The following table holds calculated work function and density of states near the Fermi level for 11 films that contain titanium. GPAW was used with RPBE for all of them. These calculations start from structures relaxed with PBE.

```
crystal         crystal structure                   film  work function (eV)  DOS within 0.2 eV of the Fermi level (states/eV per atom)
TiN(001)                rock salt                 10.6 Å                 2.7                                                        0.4
Ti2CN(10-10)                P-3m1                 10.4 Å                 2.8                                                        0.6
TiSi(100)                    Pnma                 16.3 Å                 2.8                                                        0.5
TiMoC(11-20)                 P3m1                  7.5 Å                 3.4                                                        0.8
TiCoSi(001)                  Pnma                 10.4 Å                 3.6                                                        1.1
TiS(10-10)                      –  8 Å, S at the surface                 3.7                                                        1.2
TiWN2(10-10)                P-3m1                  9.9 Å                 3.8                                                        0.4
ZrTiSi2(100)               Pmn2_1                  5.6 Å                 3.8                                                        0.5
TiGe2(100)                   Fddd                  3.8 Å                 4.0                                                        0.7
TiTaSi3Ge(100)                 C2                  8.5 Å                 4.1                                                        0.5
TiSiGe(110)                  F222                  6.4 Å                 4.5                                                        0.5
```

Group the crystals by whether they contain nitrogen. There are 3 that do, with a mean density of states near the Fermi level of 0.5 states/eV per atom. The others have a mean density of states near the Fermi level of 0.7 states/eV per atom. In this table the work function and the density of states near the Fermi level show no clear relation.